Below are 10 crystals of space group I-4 that contain selenium. Their band gap and formation energy were computed at the PBE level with GPAW. One column is not a calculated result. The mean atomic mass follows from the formula of each crystal.

| crystal | band gap (eV) | formation energy (eV/atom) | mean atomic mass (u) |
|---|---|---|---|
| ZrHfSiGeSe8 | 0.0 | −0.64 | 83.5 |
| CdHg4Te4Se | 0.0 | −0.26 | 150.4 |
| MgHg4Te4Se | 0.0 | −0.33 | 141.6 |
| Ag2SnPbSe4 | 0.5 | −0.28 | 107.2 |
| TiSnSe4 | 0.5 | −0.58 | 80.4 |
| In2HgSe4 | 0.6 | −0.48 | 106.6 |
| Ga2HgSe4 | 0.9 | −0.52 | 93.7 |
| GaInCdSe4 | 1.1 | −0.61 | 87.5 |
| K2CdSiSe4 | 2.0 | −0.86 | 66.8 |
| CaGa2Se4 | 2.2 | −0.97 | 70.8 |

Of all the crystals, CdHg4Te4Se has the highest formation energy, with −0.26 eV/atom. At the other end stands CaGa2Se4, with −0.97 eV/atom. Compare any two crystals in the table. In most cases, the one with the higher mean atomic mass also has the higher formation energy. ZrHfSiGeSe8 and TiSnSe4 run against this tendency. Although ZrHfSiGeSe8 has the higher mean atomic mass (83.5 u, compared with 80.4 u for TiSnSe4), its formation energy of −0.64 eV/atom is lower than the −0.58 eV/atom of TiSnSe4.

These results do not show which crystals can actually be made. Some of the crystals are known only from calculations.